### Calculated values of mean nearest-neighbour distance, band gap, electron affinity and surface energy, films with (010) faces that contain oxygen

Below are the mean nearest-neighbour distance, band gap, electron affinity and surface energy of 8 films with (010) faces that contain oxygen. All values come from PBEsol calculations run in VASP.

```
crystal         crystal structure    film  mean nearest-neighbour distance (Å)  band gap (eV)  electron affinity (eV)  surface energy (J/m²)
Li2AlGaO4(010)               C2/m   4.3 Å                               1.8677          2.030                     3.3                   2.00
Ti2N2O(010)                Cmc2_1   9.0 Å                               1.8118          2.050                     2.6                   1.42
Y2HfGeO7(010)                  Cm   4.6 Å                               1.8997          3.212                     1.7                   1.32
MgZnO2(010)                Pmc2_1   5.6 Å                               1.8919          2.081                     3.4                   1.25
Mg2SnO4(010)                 Pbam   9.8 Å                               1.9735          3.036                     3.7                   1.07
Zn2CdO3(010)                 Imm2  10.0 Å                               1.9617          0.787                     5.4                   0.97
Mg4ZnO5(010)                 Immm   4.2 Å                               2.1046          2.654                     2.4                   0.96
Cd2SnO4(010)                 Pbam  14.9 Å                               2.1151          0.537                     5.4                   0.96
```

There is an inverse tendency: where the electron affinity is larger, the band gap is usually smaller. Mg2SnO4(010) is an exception to this: its electron affinity is larger than that of Ti2N2O(010) (3.7 eV against 2.6 eV), yet its band gap is larger (3.036 eV against 2.050 eV). The largest and smallest values of band gap are found for Y2HfGeO7(010) (3.212 eV) and Cd2SnO4(010) (0.537 eV) respectively.